Net spin moment per atom and work function of sheets that contain chromium

Calculated net spin moment per atom and work function for 6 sheets that contain chromium. Method: rVV10. Code: VASP 6.6.1.

```
crystal                        form  net moment per atom (μB)  work function (eV)
VCr2Te4Se2                 2 layers                     0.631                5.18
CrSe2       turned 180°, Se over Cr                     0.712                5.71
CrTe2                      4 layers                     0.825                5.31
VCrP2Se8               single layer                     0.403                5.15
CrGa2S4                single layer                     0.300                3.89
CrCuBr4                single layer                     0.500                5.19
```

Work function runs from 3.89 eV for CrGa2S4 up to 5.71 eV for CrSe2. Most crystals here follow one pattern. The larger the work function, the larger the net spin moment per atom. A few break it. Not all pairs follow. For CrSe2, work function is 5.71 eV and net spin moment per atom is 0.712 μB. For CrTe2, work function is 5.31 eV and net spin moment per atom is 0.825 μB. So the larger work function comes with the smaller net spin moment per atom here. The 3 crystals that contain selenium average 5.35 eV in work function. The others average 4.80 eV. Similar work function, different net spin moment per atom: VCr2Te4Se2 (5.18 eV, 0.631 μB) and VCrP2Se8 (5.15 eV, 0.403 μB).